**Point defects in crystals that contain selenium: distance to the site's neighbours, change in volume per atom and maximum gap near the Fermi level**

This table contains calculated distance to the site's neighbours, change in volume per atom and maximum gap near the Fermi level for 7 point defects in crystals that contain selenium. Method: PBEsol. Program: SIESTA.

| crystal | crystal structure | defect | mean distance to neighbours (Å) | change in volume (%) | max. gap near the Fermi level (eV) |
|---|---|---|---|---|---|
| Zn6SeS5 | P3m1 | As-doped, cell of 36 atoms | 2.396 | 0.764 | 1.7 |
| CdHg6Te5Se2 | R3m | 20% Sb | 2.786 | -0.665 | 0.3 |
| Cd2TeSe | Pmn2_1 | 25% I | 3.017 | 3.270 | 0.5 |
| Cd2SeS | P-4m2 | 25% Mn | 2.428 | -4.175 | 0.6 |
| Zn4SeS3 | P3m1 | 8.33% As | 2.397 | 0.825 | 1.5 |
| Mg3Zn4Se4S3 | Imm2 | 25% P | 2.379 | -2.018 | 1.6 |
| Zn2SeS | R3m | Al-doped, cell of 28 atoms | 2.405 | 1.849 | 1.5 |

Crystals with a larger distance to the site's neighbours tend to have a smaller maximum gap near the Fermi level. An exception is As-doped Zn6SeS5: its distance to the site's neighbours is larger than that of Mg3Zn4Se4S3 with 25% P (2.396 Å against 2.379 Å), but its maximum gap near the Fermi level is larger (1.7 eV against 1.6 eV). CdHg6Te5Se2 with 20% Sb has the smallest maximum gap near the Fermi level in the table, at 0.3 eV. The largest maximum gap near the Fermi level, 1.7 eV, is found for As-doped Zn6SeS5.